# Crystals that contain scandium, calculated band gap and effective electron mass

For 6 crystals that contain scandium, the band gap and effective electron mass were calculated with PBE using CP2K. The results are given below. Prior to these calculations, the structures were relaxed with PBEsol. The column of mean atomic mass follows from composition alone.

\begin{tabular}{lrrrr}
\hline
crystal & structure & mean atomic mass (u) & band gap (eV) & electron mass (mₑ) \\
\hline
ScGa5N6 & Cm & 39.80 & 2.123 & 0.2 \\
BaSc2Si2O8 & P-3 & 31.65 & 4.669 & 0.5 \\
Sc2GaIn3N6 & Cm & 49.01 & 1.371 & 0.2 \\
LaMgScO4 & I4mm & 38.88 & 2.743 & 0.6 \\
ScAlGa2N4 & P3m1 & 33.43 & 2.637 & 0.3 \\
YScTa2O8 & P1 & 51.98 & 3.352 & 2.1 \\
\hline
\end{tabular}

Of the crystals listed, BaSc2Si2O8 has the largest band gap (4.669 eV) and Sc2GaIn3N6 the smallest band gap (1.371 eV). Crystals with a larger band gap tend to have a larger effective electron mass. The tendency does not hold for BaSc2Si2O8 and LaMgScO4. The band gap of BaSc2Si2O8 is larger, 4.669 eV against 2.743 eV, but its effective electron mass, 0.5 mₑ, is smaller than that of LaMgScO4, 0.6 mₑ. The 3 crystals that contain oxygen have a mean band gap of 3.588 eV, the others one of 2.044 eV.

PBE tends to give band gaps that are smaller than those measured.